Change in volume per atom, distance to the site's neighbours, substitution energy and maximum gap near the Fermi level for a set of point defects in crystals that contain zirconium

Calculated values of the change in volume per atom, distance to the site's neighbours, substitution energy and maximum gap near the Fermi level follow for 6 point defects in crystals that contain zirconium. The method is PBE, and the program is the unnamed code.

```
crystal       crystal structure                      defect  change in volume (%)  mean distance to neighbours (Å)  substitution energy (eV)  max. gap near the Fermi level (eV)
Zr3Hf3N4O6                   Cm   C-doped, cell of 32 atoms                   0.6                            2.183                      4.23                                2.02
Sr2ZrHfO6                  I4/m   F-doped, cell of 30 atoms                   1.0                            2.245                      1.36                                3.97
Li2ZrTeO6                    R3  Cu-doped, cell of 40 atoms                   0.9                            1.981                      3.46                                0.86
ZrTi2Pb3O9                 P4mm   N-doped, cell of 30 atoms                  -0.2                            1.846                      4.92                                1.52
ZrPdSn             half-Heusler  In-doped, cell of 24 atoms                   0.3                            2.788                      0.98                                0.46
Ba2SrZr2SnO9               Cmmm   F-doped, cell of 30 atoms                   3.2                            2.335                      0.66                                2.66
```

The largest distance to the site's neighbours belongs to In-doped ZrPdSn (2.788 Å), the smallest distance to the site's neighbours to N-doped ZrTi2Pb3O9 (1.846 Å). A higher substitution energy generally goes with a smaller distance to the site's neighbours. An exception: C-doped Zr3Hf3N4O6, with a higher substitution energy than Cu-doped Li2ZrTeO6 (4.23 eV against 3.46 eV), has a distance to the site's neighbours of 2.183 Å, which is larger than the 1.981 Å of Cu-doped Li2ZrTeO6.

Convention: neutral defects, with energies for atoms exchanged with the pure elements.